## Lattice parameter a and shear modulus of crystals of space group P-43m

Here are calculated values for 8 crystals of space group P-43m, covering lattice parameter a and shear modulus, obtained with PBE using SIESTA 5.4.2.

```
crystal   a (Å)  shear modulus (GPa)
ZrSn3C4   5.130                   61
Zr3SnC4   5.112                   40
Zn3CdO4   4.764                   39
Zn4SeS3   5.508                   28
Hg4SeS3   6.002                   18
Cd4Se3S   6.143                   15
Cd4Te3Se  6.547                   11
Li3NbS4   6.058                    7
```

As a rough rule in this table, the lattice parameter a is smaller for crystals whose shear modulus is higher, although not every pair follows it. This does not hold for ZrSn3C4 and Zn3CdO4: the shear modulus of ZrSn3C4 is higher (61 GPa compared with 39 GPa), but its lattice parameter a is larger, 5.130 Å against 4.764 Å.